### Calculated minimum direct gap, ionisation energy and electron affinity for films with (001) faces

This entry records minimum direct gap, ionisation energy and electron affinity for 15 films with (001) faces. None of the values are measured: each comes from an LDA calculation in SIESTA 5.4.2. Before these calculations, all structures were relaxed with PBE.

```
crystal,crystal structure,film,minimum direct gap (eV),ionisation energy (eV),electron affinity (eV)
Ga2Ge2O7(001),C2/c,9.3 Å,2.7,7.62,4.976
HfGeO4(001),I4_1/a,5.3 Å,3.4,7.58,4.472
SrMoO4(001),I4_1/a,12.2 Å,3.5,7.17,3.696
Al4SiO8(001),C2/m,7.4 Å,2.2,6.89,4.664
Ag2SO4(001),Fddd,6.1 Å,1.7,6.76,5.082
ScAlN2(001),–,"9 Å, Al at the surface",0.4,5.67,5.267
RuP4(001),P-1,18.8 Å,0.4,5.26,4.904
OsS2(001),Pa-3,5.7 Å,0.5,5.18,4.707
ZrSO(001),P2_13,8.6 Å,2.2,5.14,3.231
NaBiSe2(001),Fd-3m,15.1 Å,1.5,5.10,3.783
Nb3N5(001),Cmcm,15.5 Å,0.9,4.91,4.106
CdAs(001),Pbca,4.1 Å,1.3,4.74,3.569
Sc2InN3(001),Immm,9.7 Å,0.8,3.80,3.021
Li2InCuP2(001),–,"7 Å, Li at the surface",0.7,3.46,2.831
Na2InCuP2(001),–,"7 Å, Na at the surface",0.2,2.13,1.962
```

By and large, the electron affinity rises with the ionisation energy. Crystals whose ionisation energy is higher tend to have an electron affinity that is larger. It does not hold for SrMoO4(001) against OsS2(001): ionisation energy 7.17 eV against 5.18 eV, but electron affinity 3.696 eV against 4.707 eV, so the electron affinity of SrMoO4(001) is smaller.